This table gives the lattice parameter a and width of the top valence band of 9 crystals of the CdI2 type. The values are results of calculations with r2SCAN+rVV10 in the unnamed plane-wave code. The mean atomic mass in the table was not computed. It is fixed by the chemical formula.

```
crystal,mean atomic mass (u),a (Å),top valence band width (eV)
PbI2,153.67,4.56,0.92
SnS2,60.94,3.66,1.31
TiS2,37.33,3.41,2.64
CeO2,57.37,3.59,0.57
SiO2,20.03,2.67,1.30
PtS2,86.40,3.55,2.50
ZrS2,51.78,3.67,1.97
HfO2,70.16,3.23,1.05
SnSe2,92.22,3.83,1.56
```

In this table, the mean atomic mass and the width of the top valence band show no clear relation.